### Computed formation energy, volume per atom and density of crystals of space group Pmn2_1 that contain silicon

The table below contains 10 crystals of space group Pmn2_1 that contain silicon. For each of them it gives the formation energy, volume per atom and density, which were calculated with SevenNet-l3i5 using SevenNet.

| crystal | formation energy (eV/atom) | volume per atom (Å³) | density (g/cm³) |
|---|---|---|---|
| Pt2SiGe | -0.5979 | 16.2 | 12.574 |
| NiPtSiGe | -0.5161 | 14.6 | 10.048 |
| HfCo2MoSi2 | -0.7365 | 13.5 | 9.224 |
| NiRuSiSn | -0.3938 | 15.8 | 8.031 |
| NbCo2MoSi2 | -0.6533 | 13.0 | 7.700 |
| Cu2HgSiO4 | -1.1569 | 12.6 | 6.917 |
| SiGe2 | 0.0118 | 22.5 | 4.268 |
| Si3Sn | 0.1476 | 24.0 | 3.504 |
| CuSiO3 | -1.6710 | 13.7 | 3.374 |
| Li2ZnSiS4 | -1.0180 | 19.8 | 2.471 |

- The volume per atom ranges from 12.6 Å³ for Cu2HgSiO4 to 24.0 Å³ for Si3Sn.
- In most cases, a crystal whose volume per atom is larger also has a formation energy that is higher, although there are exceptions.
- Not every pair follows the trend. Li2ZnSiS4, whose volume per atom is larger than that of NiPtSiGe (19.8 Å³ versus 14.6 Å³), has a formation energy of -1.0180 eV/atom, which is lower than the -0.5161 eV/atom found for NiPtSiGe.
- HfCo2MoSi2 and CuSiO3 are a useful pair to compare. Their volume per atom is nearly equal, 13.5 Å³ and 13.7 Å³, while the formation energy differs clearly, -0.7365 eV/atom and -1.6710 eV/atom.